Density and lattice parameter c of crystals with the rutile structure

The values in the table are computed ones: the density and lattice parameter c of 10 crystals with the rutile structure, from PET-OMat-S runs in UPET 0.3.1.

```
crystal  density (g/cm³)  c (Å)
CaC2                 2.0   5.37
Mo2N                 9.1   2.88
CaH2                 1.5   3.66
CaGe2                3.1   6.09
GeO2                 5.9   2.90
LaH2                 4.7   4.13
CaSi2                1.7   6.03
IrO2                11.3   3.19
FeCl2                3.3   3.57
VS2                  3.6   3.18
```

The density spans the range from 1.5 g/cm³ for CaH2 to 11.3 g/cm³ for IrO2. Most crystals with a larger lattice parameter c show a lower density, but this holds as a tendency rather than a rule. Compare CaGe2 with CaH2. Although CaGe2 has a larger lattice parameter c (6.09 Å versus 3.66 Å), its density is higher (3.1 g/cm³ versus 1.5 g/cm³). Averaged over the 4 crystals that contain calcium, the density is 2.1 g/cm³. For the remaining crystals the average is 6.3 g/cm³. The density neither rises nor falls all the way in the series CaC2 2.0 g/cm³, CaSi2 1.7 g/cm³, CaGe2 3.1 g/cm³, although only one element changes, each time to the one below it in the same group. With nearly equal lattice parameter c (3.19 Å and 3.18 Å), IrO2 and VS2 still end up with quite different values of the density, 11.3 g/cm³ and 3.6 g/cm³.